# Table of volume per atom and band gap for crystals of space group Cm

This table holds the volume per atom and band gap that I calculated for 15 crystals of space group Cm. The calculations were done with r2SCAN in VASP.

```json
[
  {"crystal": "YSc4Ga2N7", "volume per atom (Å³)": 11.66, "band gap (eV)": 1.05},
  {"crystal": "NaLiGe4N6", "volume per atom (Å³)": 11.86, "band gap (eV)": 2.98},
  {"crystal": "Zr2Hf2CN3", "volume per atom (Å³)": 12.03, "band gap (eV)": 0.00},
  {"crystal": "Zr5HfC3N3", "volume per atom (Å³)": 12.48, "band gap (eV)": 0.00},
  {"crystal": "AlB3Sb2N2", "volume per atom (Å³)": 13.08, "band gap (eV)": 0.00},
  {"crystal": "YAlGaInN4", "volume per atom (Å³)": 13.82, "band gap (eV)": 1.60},
  {"crystal": "PdWSi", "volume per atom (Å³)": 14.45, "band gap (eV)": 0.00},
  {"crystal": "TaW3Si5", "volume per atom (Å³)": 14.45, "band gap (eV)": 0.00},
  {"crystal": "Al4SbN3", "volume per atom (Å³)": 14.85, "band gap (eV)": 0.00},
  {"crystal": "Si5Ge4SnC2", "volume per atom (Å³)": 18.16, "band gap (eV)": 0.00},
  {"crystal": "Al2Ga3InAs6", "volume per atom (Å³)": 23.69, "band gap (eV)": 0.99},
  {"crystal": "MgCd4HgS6", "volume per atom (Å³)": 25.08, "band gap (eV)": 1.50},
  {"crystal": "Sn4Se5S3", "volume per atom (Å³)": 25.90, "band gap (eV)": 0.72},
  {"crystal": "Al4Ga2Sb5As", "volume per atom (Å³)": 28.22, "band gap (eV)": 0.83},
  {"crystal": "Cd6TeSe4S", "volume per atom (Å³)": 29.31, "band gap (eV)": 0.86}
]
```

Among the entries, 3 crystals contain silicon. Their mean band gap comes to 0.00 eV, while the remaining crystals give 0.88 eV. I see no clear relation between the band gap and the volume per atom in this table.